## Crystals that contain germanium: maximum zone-centre phonon frequency without LO shift, density and shear modulus

The table lists the maximum zone-centre phonon frequency without LO shift, density and shear modulus of 12 crystals that contain germanium, calculated with PET-OMAD-S in UPET 0.3.1.

```
crystal           max. phonon at Γ, no LO shift (cm⁻¹)  density (g/cm³)  shear modulus (GPa)
Si9GeC2 (Pm)                                       736             2.98                 66.8
Si5Ge3C2 (I-4m2)                                   613             3.95                 62.9
Ca2AgGe (Amm2)                                     198             4.35                 18.3
MgGeN2 (I-42d)                                     726             4.40                 76.6
ZnCuAgGeS4 (I-4)                                   357             4.66                 26.3
CuGe2As3 (Cc)                                      271             5.50                 31.5
Ge11C3 (Cm)                                        620             5.68                 57.3
Ti3NbGe4 (Pmmm)                                    320             6.91                 39.0
TiWSiGe (Pmm2)                                     402             9.30                 67.1
Pd6SiGe2 (P-6)                                     323            10.34                 45.3
Ta4Si3Ge (Pmmm)                                    401            11.67                 68.3
Pt2SiGe (P2_1/m)                                   380            13.13                 56.9
```

On the whole, entries whose maximum zone-centre phonon frequency without LO shift is higher also show a higher shear modulus. Despite a maximum zone-centre phonon frequency without LO shift of 620 cm⁻¹, higher than the 401 cm⁻¹ of Ta4Si3Ge, Ge11C3 has a shear modulus of 57.3 GPa, which is lower than the 68.3 GPa of Ta4Si3Ge. Likewise, the shear modulus of ZnCuAgGeS4 is lower than that of Ti3NbGe4 (26.3 GPa against 39.0 GPa), even though ZnCuAgGeS4 has the higher maximum zone-centre phonon frequency without LO shift, 357 cm⁻¹ compared with 320 cm⁻¹.